The table lists mean nearest-neighbour distance, density and maximum atomic spin moment for 17 crystals of space group R3 that contain silicon, calculated with PBEsol in VASP. The formula alone gives the mean atomic mass. It is not a calculated result.

| crystal | mean nearest-neighbour distance (Å) | mean atomic mass (u) | density (g/cm³) | max. spin moment of an atom (μB) |
|---|---|---|---|---|
| FeCo6RuSi8 | 2.288 | 45.95 | 6.98 | 0.423 |
| CrFeCo6Si8 | 2.286 | 42.88 | 6.60 | 0.483 |
| Mn3FeSi4 | 2.257 | 41.62 | 6.26 | 0.801 |
| Fe4Si3Pb | 2.333 | 64.35 | 8.50 | 1.499 |
| MnCo3Si4 | 2.282 | 43.01 | 6.64 | 0.586 |
| MnFeCo6Si8 | 2.284 | 43.07 | 6.69 | 0.457 |
| Cu2SiSnO6 | 1.877 | 36.99 | 6.11 | 0.655 |
| ZrCu2SiO6 | 1.872 | 34.24 | 5.73 | 0.612 |
| Cu2SiPbO6 | 1.892 | 45.84 | 7.37 | 0.631 |
| Co3RuSi4 | 2.307 | 48.78 | 7.21 | 0.249 |
| FeCo3Si4 | 2.286 | 43.12 | 6.75 | 0.370 |
| Co3RuSi3Ge | 2.330 | 54.34 | 7.81 | 0.273 |
| Cu2SiGeO6 | 1.848 | 32.38 | 5.76 | 0.631 |
| MnCo3Si3Pb | 2.314 | 65.40 | 8.65 | 1.557 |
| Fe4Si3Sn | 2.327 | 53.29 | 7.33 | 1.370 |
| CdCuSiGeO6 | 1.872 | 37.27 | 6.11 | 0.598 |
| ZnCuSi2O6 | 1.818 | 28.11 | 5.21 | 0.619 |

- At 1.557 μB, the maximum atomic spin moment of MnCo3Si3Pb is the largest maximum atomic spin moment in the table. At 0.249 μB, that of Co3RuSi4 is the smallest maximum atomic spin moment.
- Mean nearest-neighbour distance and maximum atomic spin moment show no clear relation in this table.
- With only one element changing down its group, the maximum atomic spin moment goes up and down: Cu2SiGeO6 0.631 μB, Cu2SiSnO6 0.655 μB, Cu2SiPbO6 0.631 μB.
- For Co3RuSi4 the mean nearest-neighbour distance is 2.307 Å and the maximum atomic spin moment 0.249 μB, for Fe4Si3Sn they are 2.327 Å and 1.370 μB. Similar mean nearest-neighbour distance, clearly different maximum atomic spin moment.

Some of these crystals exist only on paper, and calculations of this kind do not show which can be made.